Calculated work function and mean nearest-neighbour distance of films with (100) faces

Calculations with PBE in VASP gave the work function and mean nearest-neighbour distance of 15 films with (100) faces, which are collected in this table.

| crystal | crystal structure | film | work function (eV) | mean nearest-neighbour distance (Å) |
|---|---|---|---|---|
| VO2(100) | rutile | 6.9 Å | 5.8 | 1.8418 |
| Ir5Se2O8(100) | – | 11 Å, Se at the surface | 4.9 | 2.0292 |
| TaNbN2(100) | Imm2 | 7.4 Å | 4.2 | 2.1474 |
| Sc3In2N5(100) | C2/m | 14.0 Å | 5.0 | 2.1993 |
| Pt2SiGe(100) | Pmn2_1 | 3.7 Å | 4.8 | 2.4571 |
| Ni5Ag2(100) | C2/m | 10.2 Å | 4.7 | 2.4587 |
| PdSe2(100) | Pa-3 | 12.4 Å | 4.9 | 2.4800 |
| ZrTi2Ni3(100) | – | 8 Å, Zr at the surface | 2.8 | 2.5160 |
| Cu2Pt(100) | C2/m | 4.0 Å | 4.9 | 2.5351 |
| Nb3Mo4(100) | C2/m | 10.1 Å | 4.1 | 2.6775 |
| Ta3Nb2W5(100) | – | 8 Å, Nb at the surface | 3.9 | 2.6949 |
| NbMoAs4(100) | C2/m | 8.4 Å | 4.7 | 2.7056 |
| SnSb(100) | I-4m2 | 9.1 Å | 4.3 | 3.0274 |
| InBi(100) | – | 7 Å, Bi at the surface | 4.0 | 3.2545 |
| Ba4BiSb(100) | I4mm | 8.0 Å | 2.6 | 3.5782 |

Of the crystals in the table, VO2(100) had the largest work function, at 5.8 eV, and Ba4BiSb(100) the smallest, at 2.6 eV. Where the work function was larger, the mean nearest-neighbour distance was usually smaller. The tendency did not hold for Cu2Pt(100) and TaNbN2(100). Cu2Pt(100) had a work function of 4.9 eV and a mean nearest-neighbour distance of 2.5351 Å, while TaNbN2(100) had 4.2 eV and 2.1474 Å, so the larger work function came with the larger mean nearest-neighbour distance.